### Calculated elastic constant C12, elastic constant C13 and density of crystals that contain europium

For 11 crystals that contain europium, the table gives the elastic constant C12, elastic constant C13 and density as calculated with SevenNet-0 in SevenNet.

| crystal | structure | C12 (GPa) | C13 (GPa) | density (g/cm³) |
|---|---|---|---|---|
| Ca2Eu2As2O | I4/mmm | 33.76 | 28.1 | 5.43 |
| Eu2TeSe | R-3m | 18.40 | 26.9 | 6.56 |
| SrEuSe2 | P4/mmm | 37.94 | 18.0 | 5.43 |
| EuAlGa3 | I4mm | 41.38 | 46.6 | 6.11 |
| EuZn2AsP | P3m1 | 41.52 | 44.3 | 6.14 |
| EuSnAsN | P3m1 | 43.56 | 57.5 | 6.39 |
| Eu2SeO | R-3m | 63.78 | 43.5 | 7.42 |
| EuFe2AsP | I4mm | 62.70 | 51.8 | 7.57 |
| EuZrS2F2 | P4mm | 60.62 | 79.2 | 5.94 |
| EuPbTe2 | R-3m | 16.31 | 23.7 | 7.15 |
| Sr3EuSi8 | R32 | 54.73 | 47.9 | 3.83 |

The elastic constant C12 and the elastic constant C13 tend to increase together across the table. The tendency does not hold for Eu2SeO and EuSnAsN: the elastic constant C12 of Eu2SeO is higher (63.78 GPa against 43.56 GPa), but its elastic constant C13, 43.5 GPa, is lower than that of EuSnAsN, 57.5 GPa.